Formation energy and Poisson's ratio of crystals of two elements

Using the unnamed code with r2SCAN, we computed the formation energy and Poisson's ratio of 8 crystals of two elements, and the table reports the results.

\begin{tabular}{lrr}
\hline
crystal & formation energy (eV/atom) & Poisson's ratio \\
\hline
Al2Ru (Fddd) & -0.773 & 0.24 \\
ErAl2 (cubic Laves) & -0.592 & 0.17 \\
TaSi2 (P6\_422) & -0.459 & 0.18 \\
Al6Ru (R-3) & -0.297 & 0.25 \\
AlAs (rock salt) & -0.269 & 0.30 \\
ZnP4 (P2\_1/c) & -0.149 & 0.25 \\
InBi (zinc blende) & -0.084 & 0.30 \\
ZnAg (CsCl type) & -0.030 & 0.38 \\
\hline
\end{tabular}

Of all entries, ZnAg shows the highest Poisson's ratio and ErAl2 the lowest, at 0.38 and 0.17 respectively. The formation energy and the Poisson's ratio broadly rise together: a higher formation energy usually goes with a higher Poisson's ratio. An example that departs from the trend is ErAl2. Its formation energy of -0.592 eV/atom lies above the -0.773 eV/atom of Al2Ru, yet its Poisson's ratio is lower: 0.17 against 0.24.